**Summary of effective electron mass and band gap in crystals of four elements**

The table lists effective electron mass and band gap for 16 crystals of four elements, calculated with r2SCAN+D4 in VASP. Relaxation of the structures was done earlier with PBE+D3(BJ). Unlike the other columns, the mean atomic mass follows from the formula alone.

```
crystal,structure,mean atomic mass (u),electron mass (mₑ),band gap (eV)
Bi2Sb2Te3Se3,Cm,128,0.2,0.4
Bi2Sb2Te3Se3,Pm,128,0.1,0.5
Bi2Sb2Se5S,Pm,109,0.2,0.3
InBi3Se3S3,R3m,107,0.2,0.7
GaInTeSe,P-6m2,98,0.1,0.7
In6TeSe4S,Cm,97,0.1,0.8
LiAuICl,Pmm2,92,0.3,1.6
In4TeSeS2,P3m1,91,0.1,0.4
Ga3InTeSe3,P3m1,86,0.1,0.8
InSb3Se3S3,R3m,81,0.2,0.4
Ga3InSe3S,P3m1,74,0.1,1.1
GaInSeS,Pm,74,0.1,1.1
Al8Te3Se3S2,P3m1,56,0.5,1.0
Al4TeSe2S,R3m,53,0.4,0.9
Li2Be2SeC,P4mm,20,0.7,1.6
Li2Be2CS,P4mm,13,0.8,1.9
```

Of all entries, Li2Be2CS has the largest band gap, at 1.9 eV, and Bi2Sb2Se5S the smallest, at 0.3 eV. A higher mean atomic mass mostly goes with a smaller band gap.

This does not hold for LiAuICl and Al4TeSe2S. Although LiAuICl has the higher mean atomic mass (92 u against 53 u), its band gap of 1.6 eV is larger than the 0.9 eV of Al4TeSe2S. Compared with InSb3Se3S3, In6TeSe4S too has a higher mean atomic mass (97 u to 81 u) and yet a larger band gap (0.8 eV to 0.4 eV).